Point defects in crystals that contain gold: defect formation energy and maximum shift of a host atom

The entries in the table are the defect formation energy and maximum shift of a host atom of 10 point defects in crystals that contain gold, computed with PBEsol in GPAW.

| crystal | crystal structure | defect | defect formation energy (eV) | max. shift of a host atom (Å) |
|---|---|---|---|---|
| Cu3AuSn2Bi2 | P3m1 | Bi interstitial, cell of 33 atoms | 1.898 | 2.728 |
| Ga2Au | antifluorite | Ga-on-Au antisite, cell of 24 atoms | 0.002 | 0.030 |
| AgAuTe4 | P2/c | Te vacancy (4-fold site), cell of 23 atoms | 1.226 | 0.288 |
| YAuSn | half-Heusler | Au vacancy, cell of 23 atoms | 1.920 | 0.241 |
| Ba2AuPtAs2 | P-6m2 | Au vacancy, cell of 23 atoms | 1.256 | 0.051 |
| Na3AuS2 | R-3c | S vacancy, cell of 23 atoms | 2.752 | 2.005 |
| Ca2AuAs | Immm | Au-on-Ca antisite, −3% biaxial strain in the (110) plane, cell of 32 atoms | 2.141 | 0.177 |
| Al2Au | I4/mcm | Al-on-Au antisite, cell of 24 atoms | 0.977 | 0.165 |
| Ga2InAu2 | P6_3/mmc | Ga-on-In antisite, cell of 30 atoms | 0.107 | 0.094 |
| Li4Au2SiSn | R3m | Au vacancy (11-fold site), cell of 31 atoms | 1.791 | 0.223 |

The maximum shift of a host atom and the defect formation energy go roughly hand in hand: a larger maximum shift of a host atom usually comes with a higher defect formation energy. The Te vacancy in AgAuTe4 and the Au-on-Ca antisite in Ca2AuAs show that the rule can fail. The maximum shift of a host atom is larger for the Te vacancy in AgAuTe4 (0.288 Å) than for the Au-on-Ca antisite in Ca2AuAs (0.177 Å), whereas the defect formation energy is lower for the Te vacancy in AgAuTe4 (1.226 eV) than for the Au-on-Ca antisite in Ca2AuAs (2.141 eV). Of the crystals listed, the S vacancy in Na3AuS2 has the highest defect formation energy, 2.752 eV, and the Ga-on-Au antisite in Ga2Au the lowest, 0.002 eV.